Each row of the table is one of 9 films with (010) faces. The columns hold density of states near the Fermi level and maximum atomic spin moment. These were obtained from calculations with LDA in SIESTA.

```
crystal          crystal structure                     film  DOS within 0.2 eV of the Fermi level (states/eV per atom)  max. spin moment of an atom (μB)
FeCo(010)                        –  12 Å, Fe at the surface                                                       1.09                             2.735
V3Mo3S2O10(010)                  –   10 Å, S at the surface                                                       0.82                             0.006
FeNiPd(010)                   Imm2                    3.5 Å                                                       1.39                             3.100
FeCoNi(010)                   Imm2                    3.5 Å                                                       1.57                             2.767
MnFe2Co3(010)                    –  12 Å, Mn at the surface                                                       1.21                             3.024
Fe2Co3W(010)                     –   12 Å, W at the surface                                                       1.32                             2.485
Li2CuO2(010)                  Immm                    3.6 Å                                                       0.13                             0.507
TiVO4(010)                    Cmmm                   12.9 Å                                                       0.39                             1.011
Fe2Co3Mo(010)                    –  12 Å, Mo at the surface                                                       1.37                             2.475
```

As a rule, the maximum atomic spin moment is larger in crystals whose density of states near the Fermi level is higher. Fe2Co3Mo(010) and FeCo(010) are an example of an exception. Although the density of states near the Fermi level of Fe2Co3Mo(010) is higher, at 1.37 states/eV per atom against 1.09 states/eV per atom, its maximum atomic spin moment is smaller, at 2.475 μB against 2.735 μB. The 3 crystals that contain oxygen have a mean maximum atomic spin moment of 0.508 μB. The other crystals have a mean maximum atomic spin moment of 2.764 μB. The largest maximum atomic spin moment in the table is that of FeNiPd(010), 3.100 μB. The smallest is that of V3Mo3S2O10(010), 0.006 μB.